We computed the maximum zone-centre phonon frequency without LO shift and elastic constant C11 of 17 crystals of four elements with SevenNet-0 in SevenNet. The values are listed below.

| crystal | structure | max. phonon at Γ, no LO shift (cm⁻¹) | C11 (GPa) |
|---|---|---|---|
| TiNbRuMo | F-43m | 148 | 260.5 |
| KIn2AgSe2 | P-3m1 | 165 | 44.5 |
| HfTa2NbMo4 | P4/mmm | 172 | 247.8 |
| Co3Rh3WMo | P-4m2 | 206 | 247.6 |
| FeNi3Pd3Pt | P-4m2 | 211 | 210.7 |
| HfNbIn2Si2 | P-3m1 | 211 | 134.5 |
| In5SbAs2P2 | R3m | 307 | 63.8 |
| Nb2CrWN4 | P-3m1 | 444 | 356.7 |
| ZrHfTiN3 | P3m1 | 541 | 410.9 |
| LiMg2Co3O8 | R3m | 590 | 154.0 |
| Sr2ZrMnO6 | P4/mmm | 599 | 261.1 |
| Sc2Zn2CdO6 | R3m | 609 | 202.3 |
| ZrHf2NbO8 | P-42m | 633 | 372.8 |
| Ca2VCoO6 | P4/mmm | 635 | 207.6 |
| BaCaSn2O6 | P4/mmm | 734 | 251.4 |
| MgCu2SiO4 | P-3m1 | 791 | 171.3 |
| K3NaW2O6 | P-3 | 824 | 62.1 |

The maximum zone-centre phonon frequency without LO shift ranges from 148 cm⁻¹ for TiNbRuMo to 824 cm⁻¹ for K3NaW2O6. We find no clear connection between the maximum zone-centre phonon frequency without LO shift and the elastic constant C11 for these crystals. The maximum zone-centre phonon frequency without LO shift hardly distinguishes ZrHf2NbO8 (633 cm⁻¹) from Ca2VCoO6 (635 cm⁻¹), but the elastic constant C11 does: 372.8 GPa against 207.6 GPa. The 8 crystals that contain oxygen have a mean maximum zone-centre phonon frequency without LO shift of 677 cm⁻¹, compared with 267 cm⁻¹ for the remaining crystals.